For 11 crystals that contain carbon I computed the formation energy, mean nearest-neighbour distance and density with PET-MAD-S 1.6 in UPET, and the results are collected in the table below. The mean atomic mass column comes straight from the chemical formula rather than from the calculations.

| crystal | mean atomic mass (u) | formation energy (eV/atom) | mean nearest-neighbour distance (Å) | density (g/cm³) |
|---|---|---|---|---|
| La3Sc3In2C2 (P-4m2) | 81 | -0.5409 | 2.60 | 5.622 |
| HfSiSnC (P3m1) | 84 | 0.6247 | 2.27 | 7.418 |
| Hf2Ta3C5 (Immm) | 96 | -0.9080 | 2.24 | 13.749 |
| ZrSi2Ge2C (P3m1) | 51 | 0.1898 | 2.20 | 5.052 |
| Rb2PtC2 (P-3m1) | 78 | -0.1912 | 2.15 | 5.020 |
| Zr2Al3C4 (P6_3/mmc) | 35 | -0.6466 | 2.11 | 4.773 |
| K2PtC2 (P-3m1) | 59 | -0.2178 | 2.10 | 4.208 |
| HfSi5Ge3C3 (P3m1) | 48 | 0.1983 | 2.09 | 5.255 |
| Ga4In3TlC6 (Pm) | 64 | 0.8185 | 2.05 | 6.910 |
| Ge5C3 (Pmm2) | 50 | 0.5064 | 2.05 | 5.873 |
| SiC3 (P-4m2) | 16 | 0.3782 | 1.69 | 3.346 |

Looking at the mean nearest-neighbour distance, the extremes are La3Sc3In2C2 at 2.60 Å and SiC3 at 1.69 Å. There is a general tendency for the mean atomic mass to be higher where the mean nearest-neighbour distance is larger, with some exceptions. This does not hold for Zr2Al3C4 and Ga4In3TlC6: the mean nearest-neighbour distance of Zr2Al3C4 is larger (2.11 Å compared with 2.05 Å), but its mean atomic mass is lower, 35 u against 64 u. Likewise, the mean nearest-neighbour distance of La3Sc3In2C2 is larger than that of Hf2Ta3C5 (2.60 Å compared with 2.24 Å), although its mean atomic mass (81 u) is lower than the 96 u found for Hf2Ta3C5.